## Table of mean nearest-neighbour distance and effective electron mass for crystals of space group P-1

The values in the following table are mean nearest-neighbour distance and effective electron mass for 6 crystals of space group P-1, all computed with r2SCAN in the unnamed plane-wave code.

```
crystal,mean nearest-neighbour distance (Å),electron mass (mₑ)
NaLi3PbO4,1.9868,0.398
Sc2Al4GaInO12,1.8282,0.399
Si4GeC,1.9991,0.272
MgSn3O4,2.0886,0.527
MgMnW2O8,1.8772,2.095
ZrHf3O8,2.0594,1.110
```

The mean nearest-neighbour distance is largest for MgSn3O4, with 2.0886 Å, and smallest for Sc2Al4GaInO12, with 1.8282 Å. Mean nearest-neighbour distance and effective electron mass do not appear to be connected in any clear way here.